For 12 crystals that contain arsenic, I give the minimum direct gap and volume per atom below. These are calculated values, obtained with PBEsol as implemented in VASP.

| crystal | minimum direct gap (eV) | volume per atom (Å³) |
|---|---|---|
| Al5InSb4As2 (Cm) | 0.502 | 27.838 |
| AlInAs2 (Pmn2_1) | 0.601 | 25.373 |
| Ca6AsPN2 (P4/mmm) | 0.653 | 20.634 |
| AlGaIn2AsP3 (Amm2) | 0.709 | 23.331 |
| LiInAsCl (R3m) | 0.886 | 25.866 |
| K2Be2AsP (P-6m2) | 0.944 | 21.337 |
| Cs2SnAs2 (Ibam) | 1.181 | 39.044 |
| Al3GaAs3P (Pmm2) | 1.343 | 22.207 |
| TaPb2AsO6 (Amm2) | 1.393 | 14.572 |
| Mg3AsN (Pnma) | 1.480 | 14.886 |
| VCdAsO6 (P-1) | 1.500 | 11.637 |
| PbSbAsO6 (P312) | 2.395 | 13.739 |

Of all entries, Cs2SnAs2 shows the largest volume per atom, 39.044 Å³. At the other end is VCdAsO6, with 11.637 Å³. Crystals with a larger volume per atom mostly have a smaller minimum direct gap, though not in every case.

Compare Cs2SnAs2 with Ca6AsPN2: Cs2SnAs2 has the larger volume per atom (39.044 Å³ versus 20.634 Å³), but a minimum direct gap (1.181 eV) that is larger than that of Ca6AsPN2 (0.653 eV). The 3 crystals that contain oxygen have a mean volume per atom of 13.316 Å³. The others average 24.502 Å³.